Calculated band gaps of crystals of space group P222_1

For 8 crystals of space group P222_1 we computed the band gaps at the r2SCAN level in GPAW. The results are given in the following table. The mean atomic mass is not a calculated result. It follows directly from the formula.

| crystal | mean atomic mass (u) | band gap (eV) |
|---|---|---|
| HfSi2GeO8 | 36.27 | 4.363 |
| TiSnS4 | 49.14 | 1.849 |
| MgCdGe2As4 | 72.71 | 0.646 |
| InTlCu2Se4 | 95.27 | 0.000 |
| AlGa2InSb4 | 96.04 | 0.000 |
| CdHgAs4 | 102.11 | 0.000 |
| CdHgSeS | 106.01 | 0.385 |
| AuPdSn4Bi4 | 161.41 | 0.000 |

The mean atomic mass and the band gap mostly move in opposite directions here. A crystal with a higher mean atomic mass usually has a smaller band gap. One exception is CdHgSeS compared with InTlCu2Se4: CdHgSeS has the higher mean atomic mass of the two (106.01 u against 95.27 u), yet its band gap is larger (0.385 eV against 0.000 eV).

Calculations of this kind do not show whether all of these crystals can be made, and some of them exist only on paper.